**Crystals of space group C222 and their calculated minimum direct gaps**

Calculations with G0W0@PBE in VASP have given us the minimum direct gaps of 7 crystals of space group C222, which are set out in the table below. We took the crystal structures as relaxed earlier with PBE. The mean atomic mass depends only on the formula, so it is not an outcome of the calculations.

```
crystal	mean atomic mass (u)	minimum direct gap (eV)
ZrGe3O8	36.43	4.176
Ti2SnO6	34.49	5.546
ZrTi3O8	30.23	3.685
Ti2GeO6	29.37	6.127
ZrSi3O8	25.29	6.765
TiSi2O6	22.23	7.248
Si2CO6	18.24	8.972
```

Among these crystals, Si2CO6 has the largest minimum direct gap, at 8.972 eV, while ZrTi3O8 has the smallest, at 3.685 eV. Looking across the table, the minimum direct gap and the mean atomic mass mostly move in opposite directions, so that a larger minimum direct gap usually comes with a lower mean atomic mass.

Against this trend, ZrGe3O8 combines a larger minimum direct gap than ZrTi3O8 (4.176 eV versus 3.685 eV) with a mean atomic mass that is higher (36.43 u versus 30.23 u). If we group together the 3 crystals that contain silicon, their mean minimum direct gap comes to 7.662 eV, while the other crystals average 4.883 eV.